Data for crystals that contain gold: calculated Fermi velocity and density of states near the Fermi level

This table collects calculated Fermi velocity and density of states near the Fermi level for 14 crystals that contain gold. The method throughout is WC, and the program is FLEUR. All structures were first relaxed with PBEsol. Only then were the listed properties calculated, with a different method. The mean atomic mass is not a result of the calculations. It follows directly from the chemical formula.

| crystal | structure | mean Fermi velocity (×10⁵ m/s) | DOS within 0.2 eV of the Fermi level (states/eV per atom) | mean atomic mass (u) |
|---|---|---|---|---|
| Ag3Au | R-3m | 13.330 | 0.267 | 130.1 |
| In2Au | antifluorite | 11.583 | 0.342 | 142.2 |
| AlAu2 | I4/mmm | 11.549 | 0.239 | 140.3 |
| Al2Au | antifluorite | 10.885 | 0.303 | 83.6 |
| AlAgAu | R3m | 10.477 | 0.251 | 110.6 |
| AuSn3 | Cu3Au type | 9.384 | 0.373 | 138.3 |
| YInAu2 | Heusler | 8.380 | 0.413 | 149.4 |
| AgAu2Sb | P-6m2 | 8.338 | 0.440 | 155.9 |
| CuAgAuBi | P3m1 | 7.646 | 0.412 | 144.3 |
| AgAu2Sn | P-6m2 | 7.556 | 0.509 | 155.1 |
| CaLiAlAu | F-43m | 5.234 | 0.469 | 67.7 |
| TiInAu2 | Heusler | 3.969 | 0.585 | 139.2 |
| VAu2 | Immm | 2.250 | 1.073 | 148.3 |
| TiAu2 | I4/mmm | 2.137 | 0.586 | 147.3 |

The Fermi velocity and the density of states near the Fermi level tend to run in opposite directions here. Where the Fermi velocity is higher, the density of states near the Fermi level is mostly lower. In2Au and AlAgAu show an exception. The Fermi velocity is higher for In2Au (11.583 ×10⁵ m/s, against 10.477 ×10⁵ m/s for AlAgAu), yet the density of states near the Fermi level of In2Au is higher: 0.342 states/eV per atom against 0.251 states/eV per atom.